# Table of change in volume per atom and distance to the site's neighbours for zirconium-doped crystals that contain oxygen

The table below lists the calculated change in volume per atom and distance to the site's neighbours of 9 zirconium-doped crystals that contain oxygen, obtained with MACE-MPA-0 in MACE 0.3.16.

| crystal | crystal structure | defect | change in volume (%) | mean distance to neighbours (Å) |
|---|---|---|---|---|
| LaYTa2O8 | C2 | Zr-doped, cell of 24 atoms | 2.6 | 2.0564 |
| ZnO | wurtzite | Zr-doped, cell of 36 atoms | 2.5 | 2.0092 |
| Ta2O5 | Cmmm | Zr-doped, cell of 28 atoms | 1.9 | 2.1060 |
| KNbO3 | R3m | Zr-doped, cell of 35 atoms | 1.4 | 2.0542 |
| Ba4Nb2O9 | P6_3/m | Zr-doped, cell of 30 atoms | 0.9 | 2.0224 |
| Li2NbBiO6 | R-3 | Zr-doped, cell of 40 atoms | 0.6 | 2.1055 |
| Hf5N5O2 | C2/m | Zr-doped, cell of 36 atoms | 0.3 | 2.1933 |
| LaY2ScO6 | R3 | Zr-doped, cell of 30 atoms | -1.6 | 2.1536 |
| Lu2NbVO8 | I-4 | Zr-doped, cell of 24 atoms | -2.2 | 2.2624 |

Reading down the column, Zr-doped Lu2NbVO8 has the largest distance to the site's neighbours, 2.2624 Å, and Zr-doped ZnO the smallest, 2.0092 Å. Change in volume per atom and distance to the site's neighbours tend to move in opposite directions here, a larger change in volume per atom mostly coming with a smaller distance to the site's neighbours. Zr-doped LaYTa2O8 runs against this trend. Its change in volume per atom is larger than that of Zr-doped Ba4Nb2O9 (2.6 % against 0.9 %), yet its distance to the site's neighbours is larger (2.0564 Å against 2.0224 Å).